**Distance to the site's neighbours, gap between filled and empty levels, change in volume per atom and substitution energy for a set of iron-doped crystals that contain silicon**

What follows is a table of 8 iron-doped crystals that contain silicon with their distance to the site's neighbours, gap between filled and empty levels, change in volume per atom and substitution energy, each value calculated with r2SCAN in the unnamed plane-wave code.

```
crystal     crystal structure                      defect  mean distance to neighbours (Å)  gap between filled and empty levels (eV)  change in volume (%)  substitution energy (eV)
In2Si2O7                 C2/m  Fe-doped, cell of 44 atoms                           1.7975                                      0.97                   1.1                     6.227
SiC               zinc blende  Fe-doped, cell of 54 atoms                           1.8978                                      0.69                   0.1                     3.731
Cu2SiS3                    Cc  Fe-doped, cell of 36 atoms                           2.2661                                      0.00                   0.6                     0.448
VCoSi            half-Heusler  Fe-doped, cell of 48 atoms                           2.3220                                      0.00                   0.1                     1.227
BaSi2                    Pnma  Fe-doped, cell of 48 atoms                           2.4364                                      0.46                  -0.1                     2.679
Co3IrSi4                   R3  Fe-doped, cell of 32 atoms                           2.5264                                      0.00                  -1.6                     0.655
ZnCu2SiTe4              I-42m  Fe-doped, cell of 32 atoms                           2.5768                                      0.00                   0.0                     0.372
RuSi                    P2_13  Fe-doped, cell of 64 atoms                           2.6490                                      0.27                  -0.5                     0.993
```

The gap between filled and empty levels follows the substitution energy fairly well, in the sense that crystals whose substitution energy is higher mostly have a larger gap between filled and empty levels too. Fe-doped VCoSi and Fe-doped RuSi go against the trend. With a substitution energy of 1.227 eV, Fe-doped VCoSi lies above Fe-doped RuSi at 0.993 eV, while its gap between filled and empty levels is smaller, at 0.00 eV against 0.27 eV. The defects considered are neutral, and the energies are for exchanging atoms with the pure elements.